Here you will find calculated values of the volume per atom and lattice parameter c for 12 crystals of space group P-62m. The calculations were done with LDA in the unnamed plane-wave code.

```
crystal   volume per atom (Å³)   c (Å)
TaN                     11.003  2.8764
CoAs6Te2                20.176  3.6564
NbMnGe                  13.727  3.5055
PdPtSi                  13.898  3.5548
NbN                     11.059  2.8717
CoP6Te2                 18.773  3.0518
PdIrSi                  13.685  3.6648
TaP                     17.193  3.1936
Pd2Si                   13.557  3.4241
CoSb6Te2                25.169  3.8880
NiPdSi                  11.989  3.4254
CoSb6Se2                23.068  3.7698
```

Of all crystals in the table, CoSb6Te2 has the largest volume per atom (25.169 Å³) and TaN the smallest (11.003 Å³). Looking at the volume per atom and the lattice parameter c side by side, the two tend to rise together.

Not every pair follows the trend. CoP6Te2, whose volume per atom is larger than that of PdIrSi (18.773 Å³ versus 13.685 Å³), has a lattice parameter c of 3.0518 Å, which is smaller than the 3.6648 Å found for PdIrSi. A further exception is TaP compared with NbMnGe: TaP has the larger volume per atom (17.193 Å³ against 13.727 Å³), yet its lattice parameter c of 3.1936 Å is smaller than the 3.5055 Å found for NbMnGe.